## The surface energy and mean nearest-neighbour distance of films that contain indium

The following table holds results for 11 films that contain indium, namely their surface energy and mean nearest-neighbour distance. These were computed with MACE-MPA-0 in MACE.

| crystal | crystal structure | film | surface energy (J/m²) | mean nearest-neighbour distance (Å) |
|---|---|---|---|---|
| Ga2InSb2As(11-20) | P3m1 | 6.6 Å | 0.379 | 2.60 |
| InAgS2(110) | Pna2_1 | 10.6 Å | 0.398 | 2.45 |
| GaIn2As3(11-20) | P3m1 | 8.5 Å | 0.445 | 2.57 |
| In4Au(110) | Ccce | 11.4 Å | 0.474 | 2.83 |
| Ga3InP4(010) | Cm | 3.9 Å | 0.578 | 2.34 |
| AlGaInP3(010) | Imm2 | 5.9 Å | 0.703 | 2.38 |
| Hf2In5(100) | P4/mbm | 5.1 Å | 0.865 | 3.02 |
| AlIn2Cu3O6(010) | C2/m | 14.2 Å | 0.983 | 1.91 |
| InAgO2(10-10) | R-3m | 3.8 Å | 1.098 | 2.11 |
| In2O3(010) | Pbcn | 11.0 Å | 1.292 | 2.14 |
| Sc2AlIn2N5(100) | C2/m | 4.6 Å | 2.112 | 2.11 |

Looking at the surface energy column, Sc2AlIn2N5(100) comes out on top with 2.112 J/m² and Ga2InSb2As(11-20) at the bottom with 0.379 J/m². The surface energy mostly runs against the mean nearest-neighbour distance, so that a larger mean nearest-neighbour distance tends to come with a lower surface energy. This does not hold for Hf2In5(100) and InAgS2(110). Although Hf2In5(100) has the larger mean nearest-neighbour distance of the two (3.02 Å against 2.45 Å), its surface energy is higher, at 0.865 J/m² against 0.398 J/m².